# Calculated distance to the site's neighbours and maximum gap near the Fermi level for tin-doped crystals

I ran r2SCAN calculations in the unnamed code for 14 tin-doped crystals and collected their distance to the site's neighbours and maximum gap near the Fermi level in the table below.

\begin{tabular}{lrrrr}
\hline
crystal & crystal structure & defect & mean distance to neighbours (Å) & max. gap near the Fermi level (eV) \\
\hline
LaTaO4 & Cmc2\_1 & Sn-doped, cell of 24 atoms & 2.0497 & 3.160 \\
YSc4InN6 & Cm & Sn-doped, cell of 24 atoms & 2.2698 & 1.274 \\
PbSb2O6 & P-31m & Sn-doped, cell of 54 atoms & 2.0673 & 2.508 \\
Sc2Ge2O7 & C2/m & Sn-doped, cell of 33 atoms & 1.9400 & 4.686 \\
Ta3N5 & Cmcm & Sn-doped, cell of 48 atoms & 2.1613 & 1.780 \\
MgZn3O4 & Cm & Sn-doped, cell of 48 atoms & 2.2047 & 1.052 \\
SrTi2PbO6 & Pmm2 & Sn-doped, cell of 40 atoms & 2.0455 & 2.675 \\
LiSiBO4 & I-4 & Sn-doped, cell of 35 atoms & 2.0534 & 3.488 \\
PbTe & rock salt & Sn-doped, cell of 32 atoms & 3.2246 & 0.828 \\
BeCdGe2P4 & I-4 & Sn-doped, cell of 40 atoms & 2.5178 & 1.274 \\
LaAlO3 & R-3c & Sn-doped, cell of 40 atoms & 2.0057 & 4.470 \\
GaInAsP & C222 & Sn-doped, −2.4\% biaxial strain in the (110) plane, cell of 32 atoms & 2.5967 & 0.643 \\
GeSb2Te4 & – & Sn-doped, sheet, cell of 28 atoms & 3.1037 & 0.715 \\
InAg2BiS4 & Pmn2\_1 & Sn-doped, cell of 32 atoms & 2.5254 & 0.705 \\
\hline
\end{tabular}

Of all entries, Sn-doped PbTe comes out with the largest distance to the site's neighbours (3.2246 Å). The smallest distance to the site's neighbours is that of Sn-doped Sc2Ge2O7, at 1.9400 Å. On the whole, the distance to the site's neighbours is smaller where the maximum gap near the Fermi level is larger. An exception is Sn-doped LiSiBO4: its maximum gap near the Fermi level is larger than that of Sn-doped SrTi2PbO6 (3.488 eV against 2.675 eV), yet its distance to the site's neighbours is larger (2.0534 Å against 2.0455 Å). Among the entries, 7 crystals contain oxygen. Their mean distance to the site's neighbours is 2.0523 Å, while the others average 2.6285 Å.